Films that contain phosphorus, with work function and surface energy

We calculated the work function and surface energy of 13 films that contain phosphorus with PBEsol, using Quantum ESPRESSO. The table collects the results.

```
crystal	crystal structure	film	work function (eV)	surface energy (J/m²)
Co2W2BP(010)	Pmn2_1	17.5 Å	5.036	3.0
Ga2AsP(001)	C2/m	20.0 Å	4.523	1.0
Ru2P(010)	Pnma	7.7 Å	4.986	2.4
MoP2(100)	Cmc2_1	9.4 Å	4.421	2.6
Ga3In2As3P2(010)	Imm2	6.1 Å	4.895	0.7
WP(10-10)	wurtzite	10.4 Å	4.827	-0.1
Ga5SbAs2P2(100)	I-4m2	6.0 Å	4.721	0.7
AlGaSbP(11-20)	R3m	6.2 Å	5.036	0.6
MnP(100)	Pnma	10.3 Å	4.914	2.9
AlIn2SbP2(010)	Imm2	6.3 Å	4.637	0.7
KNi2Sb2P2(100)	Immm	15.7 Å	3.930	0.9
PdP2(001)	C2/c	7.5 Å	4.973	1.6
Rh2P(111)	antifluorite	19.0 Å	4.742	1.9
```

The work function of Ga3In2As3P2(010) is 4.895 eV, that of MnP(100) 4.914 eV, close to each other. Yet the surface energy is 0.7 J/m² for Ga3In2As3P2(010) and 2.9 J/m² for MnP(100). No clear link between the work function and the surface energy shows up in these rows.